Here is a table of 9 tin vacancies with their defect formation energy, maximum shift of a host atom and density of states near the Fermi level, all calculated with PBEsol in GPAW 26.7.0.

| crystal | crystal structure | defect | defect formation energy (eV) | max. shift of a host atom (Å) | DOS within 0.4 eV of the Fermi level (states/eV per atom) |
|---|---|---|---|---|---|
| Si4Ge3Sn2C3 | P3m1 | Sn vacancy (4-fold site), cell of 35 atoms | 4.40 | 0.294 | 0.24 |
| Ge5Sn3 | R3m | Sn vacancy (site 1 of 3), cell of 31 atoms | 2.36 | 0.566 | 0.25 |
| Ge2Sn3C | P3m1 | Sn vacancy (next to 1 C), cell of 23 atoms | 1.78 | 0.733 | 0.33 |
| SiGe2Sn | P3m1 | Sn vacancy, cell of 35 atoms | 2.46 | 0.760 | 0.21 |
| Ge2Sn | P-3m1 | Sn vacancy, cell of 23 atoms | 2.49 | 0.554 | 0.34 |
| Ge4Sn | Imm2 | Sn vacancy, cell of 29 atoms | 2.44 | 0.603 | 0.25 |
| FeRu2Sn | Heusler | Sn vacancy, cell of 31 atoms | 3.66 | 0.169 | 0.89 |
| Ge3Sn | P3m1 | Sn vacancy (next to 1 Ge and 3 Sn), cell of 35 atoms | 0.14 | 0.622 | 0.22 |
| Si2Ge3Sn | P3m1 | Sn vacancy, cell of 23 atoms | 1.79 | 0.622 | 0.26 |

Of all the entries, the Sn vacancy in SiGe2Sn comes out with the largest maximum shift of a host atom (0.760 Å) and the Sn vacancy in FeRu2Sn with the smallest (0.169 Å). The defect formation energy and the maximum shift of a host atom broadly run in opposite directions here. A higher defect formation energy usually means a smaller maximum shift of a host atom, though not in every case. The Sn vacancy in SiGe2Sn and the Sn vacancy in Ge3Sn are a case where the trend breaks. Although the Sn vacancy in SiGe2Sn has the higher defect formation energy, at 2.46 eV versus 0.14 eV, its maximum shift of a host atom is larger, at 0.760 Å versus 0.622 Å. For clarity, these are neutral defects, and the energies assume atoms are exchanged with the pure elements.